**Calculated formation energy, mean nearest-neighbour distance and density of states near the Fermi level for crystals of four elements**

Below you'll find 13 crystals of four elements with their formation energy, mean nearest-neighbour distance and density of states near the Fermi level. These are calculated values. The method was PBEsol, run in VASP.

| crystal | structure | formation energy (eV/atom) | mean nearest-neighbour distance (Å) | DOS within 0.2 eV of the Fermi level (states/eV per atom) |
|---|---|---|---|---|
| Ba2TiMoO6 | P4/mmm | -2.88 | 2.16 | 0.261 |
| Zr2AuPO6 | P4/mmm | -1.62 | 2.17 | 0.317 |
| ZrHfWN3 | P3m1 | -1.33 | 2.20 | 0.415 |
| MnGa2PbO6 | P-6m2 | -1.27 | 2.02 | 0.152 |
| TiAlNiIr | P4mm | -0.73 | 2.55 | 0.823 |
| LiAl2HgPd4 | R-3m | -0.65 | 2.56 | 0.364 |
| TiTa3WC5 | Imm2 | -0.59 | 2.19 | 0.341 |
| TiTaNb2Rh4 | Amm2 | -0.55 | 2.63 | 0.471 |
| NbAl2CoNi2 | Amm2 | -0.43 | 2.48 | 0.541 |
| TiCo3Ir3Mo | P-4m2 | -0.36 | 2.60 | 0.680 |
| TaAlCoCu | P4mm | -0.27 | 2.50 | 0.624 |
| FeCu2SnSe4 | I-42m | -0.21 | 2.40 | 0.455 |
| ZrGeSnC | P3m1 | 0.40 | 2.26 | 0.530 |

- Crystals with a higher density of states near the Fermi level mostly have a larger mean nearest-neighbour distance as well. It is a tendency, not a strict rule.
- Compare ZrGeSnC with LiAl2HgPd4. ZrGeSnC has the higher density of states near the Fermi level of the two, 0.530 states/eV per atom against 0.364 states/eV per atom. Its mean nearest-neighbour distance is still smaller, 2.26 Å against 2.56 Å.
- A further case is TiAlNiIr next to TiTaNb2Rh4. The density of states near the Fermi level is 0.823 states/eV per atom for TiAlNiIr and 0.471 states/eV per atom for TiTaNb2Rh4, which makes it higher for TiAlNiIr. The mean nearest-neighbour distance of TiAlNiIr, at 2.55 Å, is still smaller than that of TiTaNb2Rh4, at 2.63 Å.

These results do not tell us which of the crystals can be made. Some have never been made and exist only on paper.